The following table gives the calculated Debye temperature, longitudinal speed of sound and formation energy of 15 crystals of space group R-3m that contain lead. The calculations were carried out with PET-MAD-S 1.6 in UPET.

| crystal | elastic Debye temperature (K) | longitudinal speed of sound (km/s) | formation energy (eV/atom) |
|---|---|---|---|
| Pb5Te2S3 | 189.7 | 3.240 | -0.6100 |
| Si3Pb3N8 | 540.5 | 6.457 | 0.3020 |
| CaPbF4 | 302.4 | 4.495 | -3.4094 |
| Cs2CdPbF6 | 234.7 | 3.697 | -2.7370 |
| Pb2SeS | 194.8 | 3.303 | -0.6925 |
| SrPbF4 | 288.2 | 4.323 | -3.4364 |
| ZnPbSe2 | 194.3 | 3.459 | -0.5845 |
| MgPb3Se4 | 200.9 | 3.379 | -0.8523 |
| Pb2IN | 167.6 | 2.985 | 0.0305 |
| Ca3La3Pb2 | 181.2 | 3.166 | -0.4452 |
| CdPbS2 | 225.0 | 3.828 | -0.7178 |
| Pb2NCl | 157.4 | 3.058 | -0.2211 |
| PtPb3S8 | 215.1 | 3.362 | -0.2192 |
| CdPbTe2 | 161.6 | 2.974 | -0.4693 |
| Sn2Pb3Se3S2 | 206.5 | 3.461 | -0.5770 |

The longitudinal speed of sound tends to be higher where the Debye temperature is higher. Comparison of PtPb3S8 with ZnPbSe2 shows a departure from this pattern. The Debye temperature of PtPb3S8 is higher (215.1 K compared with 194.3 K), whereas its longitudinal speed of sound is lower (3.362 km/s compared with 3.459 km/s). The values of the Debye temperature extend from 157.4 K, obtained for Pb2NCl, up to 540.5 K, obtained for Si3Pb3N8.